### Density, elastic constant C44 and volume per atom of crystals of space group P3_121

The table below lists the density, elastic constant C44 and volume per atom of 9 crystals of space group P3_121, all calculated with PBEsol in VASP 6.6.1.

```
crystal	density (g/cm³)	C44 (GPa)	volume per atom (Å³)
Te	6.616	46	32.0
Se	5.458	38	24.0
InPO4	4.135	10	14.0
SiO2	2.579	53	12.9
BeF2	2.313	29	11.3
TiO2	2.244	8	19.7
B2S3	2.242	27	17.4
BeCl2	2.159	19	20.5
S	2.137	7	24.9
```

Across the table, elastic constants C44 run from 7 GPa for S to 53 GPa for SiO2. Crystals with a higher elastic constant C44 tend to have a higher density as well.

One pair that goes against it is SiO2 and Se. Although SiO2 has the higher elastic constant C44, 53 GPa compared with 38 GPa, its density of 2.579 g/cm³ is lower than the 5.458 g/cm³ of Se. BeF2 and InPO4 likewise do not follow the rule. The elastic constant C44 of BeF2 is 29 GPa and thus higher than that of InPO4 at 10 GPa, whereas the density of BeF2, 2.313 g/cm³, is lower than that of InPO4, 4.135 g/cm³.